Band gaps for a set of crystals of space group R3m that contain fluorine

This table gives the band gaps of 12 crystals of space group R3m that contain fluorine. The figures were calculated, using HSE06@PBE within GPAW 26.7.0. We take the structures as relaxed with PBEsol, a separate method from the one behind the tabulated values. We include the mean atomic mass for comparison, but it is derived from the formula rather than from the calculations.

| crystal | mean atomic mass (u) | band gap (eV) |
|---|---|---|
| LiInH2F2 | 26.96 | 3.22 |
| Ca2ClF3 | 28.77 | 7.53 |
| RbO3F | 30.49 | 4.99 |
| LiZn5O3F5 | 34.06 | 3.78 |
| SrCaNF | 40.18 | 2.94 |
| Sr2ClF3 | 44.61 | 7.42 |
| LiCd5O3F5 | 50.86 | 2.27 |
| HfZnO2F2 | 52.31 | 5.48 |
| Ba2ClF3 | 61.18 | 7.45 |
| BaSrNF | 64.49 | 2.65 |
| SrPbNF | 81.96 | 2.36 |
| Pb2ClF3 | 84.47 | 4.99 |

Of the crystals listed, Ca2ClF3 has the largest band gap (7.53 eV) and LiCd5O3F5 the smallest (2.27 eV). Across the table, the mean atomic mass does not follow the band gap in any clear way. Substituting one element by its heavier neighbour in the same group does not shift the band gap consistently one way, as the series Ca2ClF3 7.53 eV, Sr2ClF3 7.42 eV, Ba2ClF3 7.45 eV shows. These results do not tell us which of the crystals can be made. Some of them exist only on paper.